Mean nearest-neighbour distances of crystals of space group R3m

The values in the table are computed ones: the mean nearest-neighbour distances of 10 crystals of space group R3m, from rev-vdW-DF2 runs in Quantum ESPRESSO. The mean atomic mass is not a calculated property here. It is taken straight from the composition given by the formula.

```
crystal	mean nearest-neighbour distance (Å)	mean atomic mass (u)
Si5GeC4	1.945	26.11
Si4Ge2PbC3	2.114	50.08
TaNb3S8	2.468	59.68
SnBiSbS4	2.787	82.53
WS2	2.417	82.65
TaSiSnC	2.162	84.94
GaTe	2.568	98.66
In2SnTe2Se2	2.862	108.78
GeBi2Te2S2	2.855	115.70
SnBi2Te2Se2	2.983	135.69
```

- Most crystals with a higher mean atomic mass also show a larger mean nearest-neighbour distance, but this holds as a tendency rather than a rule.
- Compare TaSiSnC with TaNb3S8. Although TaSiSnC has a higher mean atomic mass (84.94 u versus 59.68 u), its mean nearest-neighbour distance is smaller (2.162 Å versus 2.468 Å).
- In the mean nearest-neighbour distance column the two ends are SnBi2Te2Se2 and Si5GeC4: SnBi2Te2Se2 has the largest mean nearest-neighbour distance with 2.983 Å, and Si5GeC4 the smallest mean nearest-neighbour distance with 1.945 Å.